# Table of outward shift of the neighbours, defect formation energy and maximum shift of a host atom for point defects in crystals that contain zirconium

We look at 9 point defects in crystals that contain zirconium in this table. The outward shift of the neighbours, defect formation energy and maximum shift of a host atom were calculated with PET-OMat-S, using UPET.

| crystal | crystal structure | defect | mean outward shift of neighbours (Å) | defect formation energy (eV) | max. shift of a host atom (Å) |
|---|---|---|---|---|---|
| Ba2ZrSnO6 | P4/mmm | Sn vacancy, cell of 39 atoms | 0.120 | 10.66 | 0.18 |
| SrZrN2 | R-3m | Zr vacancy, cell of 27 atoms | 0.305 | 10.40 | 0.32 |
| Zr2HfCN2 | P3m1 | Hf vacancy, cell of 23 atoms | 0.104 | 5.08 | 0.13 |
| Zr2Co2SbP | R3m | Zr-on-Sb antisite, cell of 24 atoms | -0.065 | 3.38 | 0.07 |
| ZrNbFe4 | F-43m | Zr-on-Fe antisite, cell of 24 atoms | 0.084 | 1.53 | 0.10 |
| Zr2VN3 | P-3m1 | V vacancy, cell of 23 atoms | 0.090 | 1.44 | 0.09 |
| Zr3Au | Pm-3n | Au-on-Zr antisite, cell of 32 atoms | -0.013 | 1.24 | 0.05 |
| ZrHf3O8 | P-4m2 | Zr-on-Hf antisite (site 1 of 2), cell of 48 atoms | 0.016 | 0.27 | 0.02 |
| ZrHf2Se3S3 | – | Zr-on-Hf antisite (next to 5 S and 1 Se), sheet, cell of 27 atoms | 0.019 | 0.06 | 0.02 |

Crystals with a larger maximum shift of a host atom tend to have a higher defect formation energy as well. The tendency does not always hold. For the Zr vacancy in SrZrN2 the maximum shift of a host atom is 0.32 Å, for the Sn vacancy in Ba2ZrSnO6 it is 0.18 Å. The defect formation energy of the Zr vacancy in SrZrN2 is 10.40 eV, which is lower than the 10.66 eV of the Sn vacancy in Ba2ZrSnO6. The highest defect formation energy belongs to the Sn vacancy in Ba2ZrSnO6 (10.66 eV). The lowest defect formation energy belongs to the Zr-on-Hf antisite in ZrHf2Se3S3 (0.06 eV).